### Minimum direct gaps for a set of crystals of three elements

Calculations with PBEsol in CP2K have given us the minimum direct gaps of 18 crystals of three elements, which are set out in the table below. The geometries entering these calculations come from an earlier relaxation with PBE. No calculation stands behind the mean atomic mass, which we obtained from the formula of each crystal.

| crystal | mean atomic mass (u) | minimum direct gap (eV) |
|---|---|---|
| HfPbS3 (Pnma) | 96.37 | 1.38 |
| AgBiO2 (Pmc2_1) | 87.21 | 0.90 |
| MgCd2Se3 (P6_3mc) | 81.01 | 0.81 |
| Hf5SnN8 (R-3m) | 80.23 | 1.57 |
| Hf3TiO8 (I-42m) | 59.28 | 3.51 |
| Zn5Se2S3 (R3m) | 58.10 | 1.16 |
| LuScO3 (R-3c) | 53.58 | 2.88 |
| Y3TaO7 (Cmmm) | 50.88 | 3.45 |
| Zr5SnN8 (R-3m) | 49.06 | 1.21 |
| B4SbAs3 (P-43m) | 48.72 | 1.06 |
| Zr5SiN8 (I-4) | 42.59 | 1.50 |
| InAlN2 (I-42d) | 42.45 | 1.24 |
| Al2InN3 (Immm) | 35.13 | 2.29 |
| SnSiO4 (Cmmm) | 35.13 | 1.72 |
| Ti5SnN8 (R-3m) | 33.58 | 0.76 |
| Sc4GaN5 (R-3m) | 31.96 | 1.29 |
| Si7SnC8 (R3m) | 25.71 | 1.92 |
| TiSiO4 (C2) | 23.32 | 3.54 |

The largest minimum direct gap in the table belongs to TiSiO4 (3.54 eV), and the smallest to Ti5SnN8 (0.76 eV). Within this set, the mean atomic mass does not follow the minimum direct gap in any recognisable way. On average, the minimum direct gap is 2.67 eV among the 6 crystals that contain oxygen, compared with 1.35 eV among the rest of the table. Although the minimum direct gap of Hf3TiO8 (3.51 eV) is very close to that of TiSiO4 (3.54 eV), the two differ clearly in mean atomic mass, with 59.28 u against 23.32 u. Along Ti5SnN8 0.76 eV, Zr5SnN8 1.21 eV, Hf5SnN8 1.57 eV, where only one element is replaced by the next one down its group, each step brings a rise in the minimum direct gap.